For 9 crystals that contain zinc, the table gives the density, elastic constant C33 and density of states near the Fermi level as calculated in the unnamed code at the HSE06 level.

```
crystal,density (g/cm³),C33 (GPa),DOS within 0.2 eV of the Fermi level (states/eV per atom)
LaZnSi (P6_3/mmc),5.696,124.13,0.53
HfZn3Ga3 (R-3m),7.599,151.27,0.22
Y3Zn2Pd (P4/mmm),6.183,101.84,0.52
Y3Mg2Zn (P-3m1),4.035,111.70,0.85
NbZnAu6 (P4/mmm),16.015,249.84,0.32
SrZnCuGe2 (I-4m2),6.160,131.51,0.18
Y3Zn2Au (P4/mmm),7.133,104.49,0.60
Y3Zn2Ag (P4/mmm),5.969,97.85,0.67
Y3Zn2Cu (P4/mmm),5.665,100.00,0.66
```

The elastic constant C33 is highest for NbZnAu6, at 249.84 GPa, and lowest for Y3Zn2Ag, at 97.85 GPa. Compared pair by pair, the crystal whose density of states near the Fermi level is higher usually has the lower elastic constant C33. Y3Mg2Zn and Y3Zn2Pd run counter to this tendency. The density of states near the Fermi level of Y3Mg2Zn (0.85 states/eV per atom) exceeds that of Y3Zn2Pd (0.52 states/eV per atom), whereas the elastic constant C33 of Y3Mg2Zn (111.70 GPa) is higher than that of Y3Zn2Pd (101.84 GPa). Also compare NbZnAu6 with SrZnCuGe2. Although the density of states near the Fermi level of NbZnAu6 is higher (0.32 states/eV per atom versus 0.18 states/eV per atom), its elastic constant C33 is higher (249.84 GPa versus 131.51 GPa). The mean elastic constant C33 is 103.18 GPa among the 5 crystals that contain yttrium and 164.19 GPa among the rest. The series Y3Zn2Cu 100.00 GPa, Y3Zn2Ag 97.85 GPa, Y3Zn2Au 104.49 GPa changes only one element down a group. The elastic constant C33 rises at some steps and falls at others.